**Formation energy, density and volume per atom for a set of crystals that contain tin**

For 7 crystals that contain tin, the table gives formation energy, density and volume per atom as calculated with PBEsol in VASP.

```
crystal     structure  formation energy (eV/atom)  density (g/cm³)  volume per atom (Å³)
In2Ag3Sn       P4/mmm                       0.018              9.2                  20.2
AgSn          WC type                       0.077              8.8                  21.4
Sn2C         I4_1/amd                       0.916              7.8                  17.7
TiSn5N8         F-43m                      -0.168              7.0                  12.8
Tl2CdSnSb4         Cm                       0.098              6.6                  35.5
BaSrZrSnO6     P4/nmm                      -2.868              6.3                  14.1
TiCuSn2O6          R3                      -1.735              6.2                  11.9
```

The highest formation energy in the table belongs to Sn2C, 0.916 eV/atom, the lowest to BaSrZrSnO6, -2.868 eV/atom. In most cases, the crystals with the larger volume per atom also have the higher formation energy. One exception is AgSn. Its volume per atom is larger than that of Sn2C, 21.4 Å³ against 17.7 Å³, but its formation energy is lower, 0.077 eV/atom against 0.916 eV/atom.